# Crystals of space group C2/m: calculated band gap and electronic permittivity

I calculated band gap and electronic permittivity for 9 crystals of space group C2/m with PBEsol, using VASP. The results are collected in the table below.

```json
[
  {"crystal": "Hf2In2O7", "band gap (eV)": 2.6, "electronic relative permittivity": 3.96},
  {"crystal": "Al2Cu3RhO6", "band gap (eV)": 1.6, "electronic relative permittivity": 7.14},
  {"crystal": "Li2HF", "band gap (eV)": 4.8, "electronic relative permittivity": 2.79},
  {"crystal": "ThCN", "band gap (eV)": 1.3, "electronic relative permittivity": 7.52},
  {"crystal": "Be3CdF8", "band gap (eV)": 5.2, "electronic relative permittivity": 2.48},
  {"crystal": "HfTiSn2O8", "band gap (eV)": 2.0, "electronic relative permittivity": 5.13},
  {"crystal": "Sc2InCu3O6", "band gap (eV)": 1.8, "electronic relative permittivity": 5.81},
  {"crystal": "LuYO3", "band gap (eV)": 4.1, "electronic relative permittivity": 4.57},
  {"crystal": "MgV2O6", "band gap (eV)": 2.5, "electronic relative permittivity": 4.12}
]
```

The largest value of electronic permittivity in this set, 7.52, is that of ThCN. The smallest, 2.48, is that of Be3CdF8. Sorting by electronic permittivity shows a tendency: the crystals with a higher electronic permittivity mostly have a smaller band gap. An exception is LuYO3: its electronic permittivity (4.57) is higher than that of Hf2In2O7 (3.96), yet its band gap (4.1 eV) is larger than that of Hf2In2O7 (2.6 eV).